Calculated Debye temperature and Grüneisen parameter of crystals that contain antimony

A table of 16 crystals that contain antimony is given below, with the Debye temperature and Grüneisen parameter of each. These quantities were computed with PBEsol, and VASP 6.6.1 was used for the calculations.

```
crystal         structure  elastic Debye temperature (K)  Grüneisen parameter at 300 K
Cs2AgSbCl6          Fm-3m                         177.28                           1.9
Mg2AgAuSb2          P-4m2                         213.73                           1.8
MgPtSb       half-Heusler                         248.04                           1.8
Lu3YNi4Sb4          P-43m                         325.27                           1.7
Nb4FeRu3Sb4         P-43m                         360.32                           1.6
La4Bi3Sb            Pm-3m                         194.10                           1.5
PdSbS               P2_13                         284.14                           1.4
B2SbAs                R3m                         545.57                           0.9
GaB2Sb3              P3m1                         327.52                           0.7
AlGa3Sb4            P-43m                         261.41                           0.7
GaIn2Sb3             P3m1                         208.64                           0.7
Al2BSb3              P3m1                         301.44                           0.6
AlGa2SbP2           I-4m2                         362.41                           0.6
GaIn2Sb3            I-4m2                         207.71                           0.6
In4SbAs3            P-43m                         222.15                           0.6
Al3InSb4            P-4m2                         253.63                           0.5
```

The largest Grüneisen parameter in the table is found for Cs2AgSbCl6 (1.9), and the smallest Grüneisen parameter for Al3InSb4 (0.5). From these values, no clear connection between Debye temperature and Grüneisen parameter can be drawn. The table can be split into the 4 crystals that contain indium and the rest. The mean Grüneisen parameter is 0.6 for the first group and 1.3 for the second. Clearly different values of Grüneisen parameter are obtained for Lu3YNi4Sb4 (1.7) and GaB2Sb3 (0.7), even though their Debye temperature is nearly the same (325.27 K and 327.52 K).